Mean nearest-neighbour distance, lattice parameter c, lattice parameter b and band gap of crystals of space group P-1 that contain selenium

For 6 crystals of space group P-1 that contain selenium, mean nearest-neighbour distance, lattice parameter c, lattice parameter b and band gap as calculated with r2SCAN using VASP 6.6.1.

| crystal | mean nearest-neighbour distance (Å) | c (Å) | b (Å) | band gap (eV) |
|---|---|---|---|---|
| Na5H7Se4O18 | 1.5037 | 9.8346 | 7.2378 | 4.239 |
| Zn2PHSe5 | 2.0927 | 9.2329 | 8.0202 | 2.107 |
| Pt4Se3S | 2.3799 | 6.8649 | 6.7233 | 0.299 |
| CuWSe4 | 2.4040 | 7.6523 | 6.1918 | 0.000 |
| WSnTe2Se2 | 2.6436 | 8.0264 | 7.8623 | 0.000 |
| Pb8Te6SeS | 3.1427 | 9.0704 | 9.0700 | 0.983 |

- Of all entries, Na5H7Se4O18 has the largest lattice parameter c and Pt4Se3S the smallest lattice parameter c, with 9.8346 Å and 6.8649 Å.
- Crystals with a larger band gap mostly have a larger lattice parameter c.
- Against the trend, Pt4Se3S has a larger band gap than WSnTe2Se2, 0.299 eV against 0.000 eV, while its lattice parameter c of 6.8649 Å is smaller than the 8.0264 Å of WSnTe2Se2.